# Crystals that contain antimony: volume per atom, transverse speed of sound and estimated Vickers hardness

We worked through 15 crystals that contain antimony in the unnamed plane-wave code, computing the volume per atom, transverse speed of sound and estimated Vickers hardness of each with PBEsol, and the results went into the table below. Calculations like these did not tell us whether all of these crystals can be made, and some of them exist only on paper.

```
crystal       structure  volume per atom (Å³)  transverse speed of sound (km/s)  estimated Vickers hardness (GPa)
In6SbAs5           P3m1                  29.2                               2.1                               3.7
Ga3InSb2As2        P3m1                  27.0                               2.4                               4.6
In5SbAs3P           R3m                  28.9                               2.1                               3.7
AlGa3Sb3P          Pmm2                  26.3                               2.6                               5.1
AlIn3Sb3As          R3m                  31.5                               2.0                               3.4
InAlSb2            P3m1                  31.8                               2.2                               3.6
Al4SbAsP2            Cm                  23.0                               3.4                               5.9
Al2InSb2As           Cm                  28.5                               2.4                               4.3
Al3GaSb3P           R3m                  26.6                               2.8                               4.9
Ga3In3Sb2As4         Cm                  27.4                               2.3                               4.3
Ga5SbAs3P           R3m                  23.3                               2.7                               5.9
Ga3In5Sb8         I-4m2                  32.3                               2.0                               3.3
Al5Sb3As2          Imm2                  26.5                               2.8                               4.9
Al3Sb2As           Imm2                  26.9                               2.8                               4.8
AlGa2InSb4         Pmm2                  30.1                               2.3                               4.1
```

We grouped together the 9 crystals that contain indium. Their estimated Vickers hardness averaged 3.9 GPa, while the other crystals averaged 5.2 GPa. As a tendency rather than a strict rule, the crystals with the larger volumes per atom had the lower estimated Vickers hardnesses. AlGa2InSb4 and In5SbAs3P were among the cases that broke the trend. With 30.1 Å³, AlGa2InSb4 had a volume per atom that was larger than the 28.9 Å³ of In5SbAs3P, and still its estimated Vickers hardness of 4.1 GPa was higher than the 3.7 GPa of In5SbAs3P.